Calculated minimum direct gaps for crystals of space group I4_1/amd that contain oxygen

The table below lists the minimum direct gaps of 8 crystals of space group I4_1/amd that contain oxygen, calculated with PBEsol in CP2K 2026.2. The crystal structures had been relaxed with PBE before these calculations. The mean atomic mass in the table was taken from the formula, not calculated.

| crystal | minimum direct gap (eV) | mean atomic mass (u) |
|---|---|---|
| HfO2 | 4.684 | 70.16 |
| BiVO4 | 2.525 | 53.99 |
| SnO2 | 1.331 | 50.24 |
| ZrO2 | 4.067 | 41.07 |
| CaCu2O2 | 1.374 | 39.83 |
| GeO2 | 2.289 | 34.88 |
| TiO2 | 2.384 | 26.62 |
| SiO2 | 6.330 | 20.03 |

SiO2 came out with the largest minimum direct gap, 6.330 eV, while SnO2 had the smallest minimum direct gap, 1.331 eV. We found no clear connection between the mean atomic mass and the minimum direct gap of these crystals.